# Calculated minimum optical phonon frequencies of crystals of space group P3m1

This report covers 10 crystals of space group P3m1. Their minimum optical phonon frequencies were obtained from r2SCAN calculations carried out in VASP and are given in the following table. Unlike the other columns, the mean atomic mass was not calculated but derived from the formula.

```
crystal	mean atomic mass (u)	min. optical phonon at Γ (cm⁻¹)
MgSiN2	20	219.23
TiSiC2	25	206.31
MgSiP2	29	86.40
YScBN3	31	-534.32
BSbP2	49	77.34
MgSiAs2	51	56.66
GaInAsN	68	47.62
MgSiSb2	74	32.17
Cd3HgSe2S2	95	22.81
In3SbAsP	95	34.85
```

Where the mean atomic mass is higher, the minimum optical phonon frequency is usually lower. One departure from the trend concerns GaInAsN and YScBN3. With a mean atomic mass of 68 u, GaInAsN lies above YScBN3 at 31 u, but its minimum optical phonon frequency, 47.62 cm⁻¹, is higher than that of YScBN3, −534.32 cm⁻¹.

Any negative entry in the table of phonon frequencies should be read as an imaginary frequency. Such a value indicates that the structure, as given, is not stable.